Calculated surface energy and mean nearest-neighbour distance of films that contain nickel

For this entry we calculated the surface energy and mean nearest-neighbour distance of 10 films that contain nickel, using MACE-MPA-0 as implemented in MACE 0.3.16.

| crystal | crystal structure | film | surface energy (J/m²) | mean nearest-neighbour distance (Å) |
|---|---|---|---|---|
| TlNi2Se2(101) | I4/mmm | 3.7 Å | 0.337 | 2.480 |
| NiSbSe(001) | P2_13 | 9.0 Å | 0.500 | 2.451 |
| GaNi2Bi(100) | Pmn2_1 | 8.1 Å | 0.965 | 2.489 |
| CoNi2Si6(11-20) | P-3m1 | 7.6 Å | 1.311 | 2.304 |
| CoNiSiGe(010) | P2_1/m | 4.9 Å | 1.692 | 2.270 |
| Zn2AlNi3(101) | P4/mmm | 8.0 Å | 1.878 | 2.452 |
| VNiPt(100) | Imm2 | 4.0 Å | 2.204 | 2.401 |
| NiIrSi2(010) | Pmc2_1 | 12.0 Å | 2.414 | 2.315 |
| CoNiRu(010) | P2_1/m | 3.8 Å | 2.468 | 2.414 |
| NiRu2(11-20) | P-3m1 | 6.6 Å | 2.543 | 2.519 |

No crystal in the table has a surface energy above that of NiRu2(11-20) (2.543 J/m²) or below that of TlNi2Se2(101) (0.337 J/m²). As far as this table goes, the mean nearest-neighbour distance and the surface energy are not related in any obvious way. For NiSbSe(001) the mean nearest-neighbour distance is 2.451 Å and the surface energy is 0.500 J/m². For Zn2AlNi3(101) the mean nearest-neighbour distance is almost the same, 2.452 Å, but the surface energy is 1.878 J/m².